Surface energy and density of states near the Fermi level of films with (010) faces

Here we look at 8 films with (010) faces. For each of them the table gives the surface energy and density of states near the Fermi level, calculated with PW91 in SIESTA.

| crystal | crystal structure | film | surface energy (J/m²) | DOS within 0.2 eV of the Fermi level (states/eV per atom) |
|---|---|---|---|---|
| AlMo3(010) | Immm | 8.8 Å | 2.46 | 0.9 |
| PtIrSi2(010) | P2_1/m | 5.3 Å | 1.91 | 0.4 |
| V3Ga(010) | Cmmm | 6.2 Å | 1.89 | 1.2 |
| NiIrGe2(010) | P2_1/m | 5.4 Å | 1.64 | 0.5 |
| YPt(010) | Pnma | 6.7 Å | 1.45 | 0.6 |
| CoAuSi2(010) | Pmn2_1 | 16.4 Å | 1.21 | 0.4 |
| RuWO4(010) | Cmmm | 6.8 Å | 1.08 | 0.6 |
| TiPdSi2(010) | Pmn2_1 | 11.8 Å | 0.83 | 0.6 |

Of all the crystals listed, AlMo3(010) has the highest surface energy, at 2.46 J/m². The lowest surface energy belongs to TiPdSi2(010), at 0.83 J/m². For these crystals the surface energy does not follow the density of states near the Fermi level in any clear way.